**A table of density and basal-plane lattice thermal conductivity at 300 K for crystals of space group R3m that contain phosphorus**

Using UPET 0.3.1 with PET-MAD-S 1.6, the density and basal-plane lattice thermal conductivity at 300 K of 9 crystals of space group R3m that contain phosphorus were calculated, and they are listed in the following table. The results say nothing about whether each crystal can be made. Some of them have been described only on paper.

<table>
<tr><th>crystal</th><th>density (g/cm³)</th><th>basal-plane lattice thermal conductivity at 300 K (W/(m K))</th></tr>
<tr><td>AlSiP</td><td>2.315</td><td>94.97</td></tr>
<tr><td>AlInP2</td><td>3.672</td><td>41.42</td></tr>
<tr><td>Al5SbAsP3</td><td>3.116</td><td>38.07</td></tr>
<tr><td>AlGa3As2P2</td><td>4.317</td><td>37.99</td></tr>
<tr><td>Al3B2As3P2</td><td>3.555</td><td>36.59</td></tr>
<tr><td>Ga5As3P2</td><td>4.851</td><td>33.51</td></tr>
<tr><td>Al3In2As3P2</td><td>4.128</td><td>27.14</td></tr>
<tr><td>In5As3P2</td><td>5.233</td><td>26.62</td></tr>
<tr><td>Ga7Sb2As4P</td><td>5.226</td><td>22.14</td></tr>
</table>

Crystals with a higher density mostly have a lower basal-plane lattice thermal conductivity at 300 K. An exception is AlInP2, whose density of 3.672 g/cm³ is higher than that of Al5SbAsP3 (3.116 g/cm³), while its basal-plane lattice thermal conductivity at 300 K, 41.42 W/(m K), is higher than that of Al5SbAsP3, 38.07 W/(m K). In5As3P2 has the highest density in the table, 5.233 g/cm³, and AlSiP has the lowest, 2.315 g/cm³.